Crystals of space group P3m1: elastic constant C12, density, mean nearest-neighbour distance and shear modulus from calculations

Let's start with the table. It holds the elastic constant C12, density, mean nearest-neighbour distance and shear modulus of 8 crystals of space group P3m1, all computed with PET-OMAD-S in UPET 0.3.1.

```
crystal     C12 (GPa)  density (g/cm³)  mean nearest-neighbour distance (Å)  shear modulus (GPa)
GaIn2Te2Se      35.74            6.723                                 2.93                18.51
Hg8SeS7         51.60            7.694                                 2.55                13.38
LuAlP2          49.37            4.536                                 2.43                15.53
HfGeSnC         65.32            8.267                                 2.26                41.43
Cu4SeS3         79.67            5.094                                 2.23                15.38
VAlC2          217.04            4.067                                 1.97                68.59
TaSi5C6         94.40            4.960                                 1.91                98.46
AlGa2BN4       194.58            4.936                                 1.78                76.06
```

The elastic constant C12 spans from 35.74 GPa for GaIn2Te2Se up to 217.04 GPa for VAlC2. Roughly speaking, the crystals with the higher elastic constant C12 are the ones with the smaller mean nearest-neighbour distance, though there are exceptions. Hg8SeS7 and LuAlP2 go against the trend. Hg8SeS7 has the higher elastic constant C12 of the two (51.60 GPa versus 49.37 GPa), but its mean nearest-neighbour distance of 2.55 Å is larger than the 2.43 Å we get for LuAlP2. For the 3 crystals that contain aluminium, the elastic constant C12 averages 153.66 GPa, compared with 65.35 GPa for the remaining ones.

Keep in mind that a calculation of this kind cannot show whether each of these crystals can actually be made. Some of them exist only on paper.